**Table of maximum shift of a host atom, outward shift of the neighbours and defect formation energy for bismuth vacancies**

For 6 bismuth vacancies, the maximum shift of a host atom, outward shift of the neighbours and defect formation energy were calculated with r2SCAN+D3(BJ). The calculations were run in the unnamed code, and the results are collected in the table.

| crystal | crystal structure | defect | max. shift of a host atom (Å) | mean outward shift of neighbours (Å) | defect formation energy (eV) |
|---|---|---|---|---|---|
| BiCl | C2/m | Bi vacancy (3-fold site), cell of 23 atoms | 1.59 | -0.285 | -0.049 |
| KBi2SbO6 | R3 | Bi vacancy (site 1 of 2), cell of 39 atoms | 0.98 | 0.335 | 4.954 |
| TaBiS4 | Cm | Bi vacancy, cell of 35 atoms | 0.91 | 0.020 | 1.759 |
| Bi2SeO5 | Aem2 | Bi vacancy (site 2 of 3), cell of 31 atoms | 0.85 | 0.044 | 6.555 |
| Bi3SbTe6 | R3m | Bi vacancy (site 1 of 3), cell of 29 atoms | 0.59 | 0.014 | 2.652 |
| Bi2Sb4Te9 | Cm | Bi vacancy (site 2 of 2), cell of 29 atoms | 0.56 | 0.043 | 1.950 |

In general, the outward shift of the neighbours is larger where the defect formation energy is higher. This does not hold for every pair. The Bi vacancy in Bi2SeO5 has a higher defect formation energy than the Bi vacancy in KBi2SbO6 (6.555 eV against 4.954 eV), but a smaller outward shift of the neighbours (0.044 Å against 0.335 Å). Of all crystals in the table, the Bi vacancy in BiCl has the lowest defect formation energy (-0.049 eV) and the Bi vacancy in Bi2SeO5 the highest (6.555 eV). In the defect energies, the defects are neutral and the atoms are exchanged with the pure elements.